Below are PBEsol results for 12 crystals that contain zirconium. The calculations were run in ABINIT 10.8.3 and give the mean nearest-neighbour distance and phonon-limited resistivity at 300 K of each crystal.

```
crystal   structure  mean nearest-neighbour distance (Å)  resistivity from phonons at 300 K (μΩ cm)
ZrH2         I4/mmm                               2.0653                                      12.60
ZrC       rock salt                               2.3354                                      16.73
ZrB2         P6/mmm                               2.0580                                       5.17
ZrTiC2       P4/mmm                               2.2459                                      21.00
ZrMoN2        P-6m2                               2.1784                                      74.11
ZrNbN2        P-6m2                               2.2161                                      24.00
ZrWC2         P-6m2                               2.2330                                      23.68
ZrOs      CsCl type                               2.8122                                       3.99
ZrRu      CsCl type                               2.7992                                       6.39
Zr3Al    Cu3Au type                               3.0618                                      33.77
Zr4O          Pm-3m                               2.4347                                      18.52
ZrHfN2        P-6m2                               2.2579                                      15.57
```

The data give no sign of a systematic connection between phonon-limited resistivity at 300 K and mean nearest-neighbour distance. Of all crystals listed, ZrMoN2 has the highest phonon-limited resistivity at 300 K (74.11 μΩ cm). ZrOs has the lowest phonon-limited resistivity at 300 K (3.99 μΩ cm).